Densities of states near the Fermi level, computed for crystals of space group P-6m2

Below you'll find the densities of states near the Fermi level of 8 crystals of space group P-6m2. Everything was calculated in the unnamed plane-wave code at the HISS+SOC level. All structures had already been relaxed with r2SCAN before these calculations. The mean atomic mass follows directly from the chemical formula, so no calculation was needed for it.

| crystal | DOS within 0.2 eV of the Fermi level (states/eV per atom) | mean atomic mass (u) |
|---|---|---|
| AlRu5 | 0.505 | 89 |
| Ta2P3 | 0.428 | 91 |
| PtRu5 | 0.705 | 117 |
| CuRu5 | 0.663 | 95 |
| NiRu5 | 0.663 | 94 |
| W2P3 | 0.161 | 92 |
| Mo2P3 | 0.143 | 57 |
| Nb2P3 | 0.532 | 56 |

There's a general trend here: the higher the density of states near the Fermi level, the higher the mean atomic mass, more or less. Nb2P3 and W2P3 don't follow the trend. The density of states near the Fermi level of Nb2P3 is 0.532 states/eV per atom, that of W2P3 0.161 states/eV per atom, yet Nb2P3 has the lower mean atomic mass: 56 u against 92 u. The range of density of states near the Fermi level runs from 0.143 states/eV per atom for Mo2P3 up to 0.705 states/eV per atom for PtRu5. If you split off the 4 crystals that contain phosphorus, their average density of states near the Fermi level is 0.316 states/eV per atom, compared with 0.634 states/eV per atom for the others.